The table lists maximum atomic spin moment and electron affinity for 6 single layers. All values were calculated with PBEsol in SIESTA 5.4.2.

| crystal | max. spin moment of an atom (μB) | electron affinity (eV) |
|---|---|---|
| AlFeP2S6 | 2.80 | 4.3 |
| CrCl3 | 2.94 | 4.6 |
| CrSnTe3 | 3.35 | 4.7 |
| NiI2 | 1.25 | 4.9 |
| NiCl2 | 1.42 | 5.4 |
| CuF2 | 0.67 | 7.2 |

Where the electron affinity is larger, the maximum atomic spin moment is mostly smaller. CrSnTe3 and AlFeP2S6 go against this. The electron affinity of CrSnTe3 is larger, 4.7 eV against 4.3 eV. Yet its maximum atomic spin moment is larger, 3.35 μB against 2.80 μB. Of these crystals, CuF2 has the largest electron affinity, at 7.2 eV. AlFeP2S6 has the smallest electron affinity, at 4.3 eV.